A table of minimum direct gap, shear modulus, bulk modulus and formation energy for crystals of space group P3m1

For 18 crystals of space group P3m1, the minimum direct gap, shear modulus, bulk modulus and formation energy were calculated with PBEsol using SIESTA 5.4.2, and the results are given below.

```
crystal,minimum direct gap (eV),shear modulus (GPa),bulk modulus (GPa),formation energy (eV/atom)
ScAgS2,1.87,14.46,84.02,-1.3688
Ga2CS,1.34,55.17,91.14,-0.0811
MgCd2SeS2,1.14,15.85,56.48,-0.8673
MgCdHgTe3,0.54,12.79,43.49,-0.4234
LiYTeSe,1.72,24.35,39.71,-1.5433
Zn2PI,0.91,13.90,35.31,-0.2801
MgCdHgSe3,0.38,12.44,50.86,-0.6783
Al3As2P,2.19,41.71,76.14,-0.4924
ZnHg2S3,0.22,16.05,74.44,-0.5488
MgSnPbS3,0.47,34.30,64.95,-0.8488
LuYO3,4.18,49.47,155.59,-3.6694
Al3SbAsP,0.65,36.82,67.20,-0.3289
Al2SbAs,0.38,32.63,61.12,-0.2547
Zn4TeS3,0.29,25.40,67.51,-0.6215
Al3AsP2,2.35,43.26,79.27,-0.5267
Zn2CdHgSe4,0.21,15.09,59.36,-0.4686
In3AsP2,0.19,29.91,62.32,-0.2013
Al2SbP,0.26,34.14,64.60,-0.2630
```

The bulk modulus and the shear modulus tend to rise together: a higher bulk modulus usually goes with a higher shear modulus. ScAgS2 and Al2SbAs break the pattern. The bulk modulus is 84.02 GPa for ScAgS2 and 61.12 GPa for Al2SbAs, yet the shear modulus of ScAgS2, 14.46 GPa, is lower than the 32.63 GPa of Al2SbAs.

Not all of these crystals are known to be makeable, since some exist only on paper, and calculations of this kind do not settle the question.